**Results on band gaps for crystals that contain cadmium**

Calculations with VASP at the LDA level have now been completed for 11 crystals that contain cadmium, and the table gives their band gaps. Before these calculations, all structures were relaxed with r2SCAN. Mean atomic masses were taken from the formulas, not from the calculations.

```
crystal,structure,band gap (eV),mean atomic mass (u)
CdAg2SnSe4,I-42m,0.000,95
InCdSbS,R3m,0.000,95
Cd2SeS,R-3m,0.000,84
Cd6TeS5,Cm,0.241,80
CdZnS2,P-4m2,1.203,60
MgCdSe2,R-3m,0.418,74
CdSO4,Cmcm,3.116,35
CdAg2SnSe4,Aem2,0.000,95
ZnCd4HgTe6,Pm,0.208,123
CdCN2,R-3m,2.201,38
Cd4SnTe2S3,I4mm,0.000,92
```

Where the band gap is larger, the mean atomic mass is usually lower. For ZnCd4HgTe6 and Cd2SeS, things go the other way: ZnCd4HgTe6 leads in band gap with 0.208 eV against 0.000 eV, but its mean atomic mass is higher, at 123 u compared with 84 u. Averaged over the 3 crystals that contain tin, the band gap is 0.000 eV, compared with 0.923 eV for all others.